### Calculated densities of states near the Fermi level of crystals that contain sulfur

The densities of states near the Fermi level shown below were computed for 15 crystals that contain sulfur using LDA in FLEUR MaX-R8.1. The crystal structures entering these calculations had been relaxed with r2SCAN+D3(BJ) in a prior step. The mean atomic mass listed in the table follows from the formula alone and was not computed.

```json
[
  {"crystal": "PtTeS", "structure": "P3m1", "mean atomic mass (u)": 118.25, "DOS within 0.2 eV of the Fermi level (states/eV per atom)": 0.275},
  {"crystal": "ZrReTe2S2", "structure": "P-6m2", "mean atomic mass (u)": 99.46, "DOS within 0.2 eV of the Fermi level (states/eV per atom)": 0.952},
  {"crystal": "TaWSe2S2", "structure": "P3m1", "mean atomic mass (u)": 97.81, "DOS within 0.2 eV of the Fermi level (states/eV per atom)": 0.431},
  {"crystal": "Hf2SnTeS5", "structure": "P3m1", "mean atomic mass (u)": 84.84, "DOS within 0.2 eV of the Fermi level (states/eV per atom)": 0.142},
  {"crystal": "TaPtS4", "structure": "P2/m", "mean atomic mass (u)": 84.05, "DOS within 0.2 eV of the Fermi level (states/eV per atom)": 0.544},
  {"crystal": "ReMoSe2S2", "structure": "P-6m2", "mean atomic mass (u)": 84.04, "DOS within 0.2 eV of the Fermi level (states/eV per atom)": 0.460},
  {"crystal": "ZrNbTe2S2", "structure": "P2/m", "mean atomic mass (u)": 83.91, "DOS within 0.2 eV of the Fermi level (states/eV per atom)": 0.550},
  {"crystal": "ReWS4", "structure": "P-6m2", "mean atomic mass (u)": 83.05, "DOS within 0.2 eV of the Fermi level (states/eV per atom)": 0.609},
  {"crystal": "TaS2", "structure": "P6_3/mmc", "mean atomic mass (u)": 81.69, "DOS within 0.2 eV of the Fermi level (states/eV per atom)": 0.794},
  {"crystal": "InS", "structure": "rock salt", "mean atomic mass (u)": 73.44, "DOS within 0.2 eV of the Fermi level (states/eV per atom)": 0.488},
  {"crystal": "TaSnS4", "structure": "P2/m", "mean atomic mass (u)": 71.32, "DOS within 0.2 eV of the Fermi level (states/eV per atom)": 0.411},
  {"crystal": "HfMoS4", "structure": "P-6m2", "mean atomic mass (u)": 67.11, "DOS within 0.2 eV of the Fermi level (states/eV per atom)": 0.203},
  {"crystal": "NbS2", "structure": "P6_3/mmc", "mean atomic mass (u)": 52.34, "DOS within 0.2 eV of the Fermi level (states/eV per atom)": 0.922},
  {"crystal": "VS2", "structure": "P6_3/mmc", "mean atomic mass (u)": 38.35, "DOS within 0.2 eV of the Fermi level (states/eV per atom)": 0.961},
  {"crystal": "TiS2", "structure": "R-3m", "mean atomic mass (u)": 37.33, "DOS within 0.2 eV of the Fermi level (states/eV per atom)": 0.165}
]
```

At one end of the range stands VS2, with a density of states near the Fermi level of 0.961 states/eV per atom, and at the other Hf2SnTeS5, with 0.142 states/eV per atom. There is no evident connection here between the mean atomic mass and the density of states near the Fermi level. Whether all of these crystals can be prepared is not something these calculations can show, and a number of them exist only on paper.